For 12 crystals of three elements I computed the density and volume per atom with MACE-MPA-0 in MACE. The table gives the results.

```
crystal,density (g/cm³),volume per atom (Å³)
HfCrN2 (P-3m1),10.05,10.678
Fe2CoNi (P2/m),8.31,11.461
ZrTa3C4 (Pm-3m),12.23,11.578
MgZnO2 (F-43m),4.11,12.298
Fe5CoRh4 (P4/m),9.36,13.302
AlCu2Au (Heusler),10.32,14.124
TaAl2Co (I-4m2),8.39,14.539
KTaO3 (Fd-3m),5.87,15.168
NaMnP (P4/nmm),3.53,17.089
ZrSi2O6 (C222),2.57,17.497
GaIn3P4 (Cm),4.43,25.227
K3MoI6 (Fm-3m),3.50,46.218
```

- As a tendency, the crystals whose volume per atom is larger have a lower density.
- One exception is AlCu2Au: its volume per atom is larger than that of Fe2CoNi (14.124 Å³ against 11.461 Å³), yet its density is higher (10.32 g/cm³ against 8.31 g/cm³).
- Heavier atoms explain why AlCu2Au is denser than Fe2CoNi. Its mean atomic mass of 87.76 u, against 57.33 u, more than makes up for its larger volume per atom.
- The largest volume per atom I found is that of K3MoI6 (46.218 Å³). The smallest volume per atom is that of HfCrN2 (10.678 Å³).